**Table of lattice parameter c and mean nearest-neighbour distance for crystals of space group P-3m1 that contain nitrogen**

We ran CHGNet 0.3.0+D3(BJ) calculations in the chgnet package for 6 crystals of space group P-3m1 that contain nitrogen. The table shows the resulting lattice parameter c and mean nearest-neighbour distance.

| crystal | c (Å) | mean nearest-neighbour distance (Å) |
|---|---|---|
| Sc2AlN3 | 7.54 | 2.15 |
| Mg2CdN2 | 5.83 | 2.18 |
| CaMg2N2 | 5.96 | 2.21 |
| Mg2PbN2 | 6.49 | 2.23 |
| Sc2InN3 | 7.83 | 2.25 |
| SrMg2N2 | 6.29 | 2.26 |

The lattice parameter c does not tell you much about the mean nearest-neighbour distance here. We see no clear trend.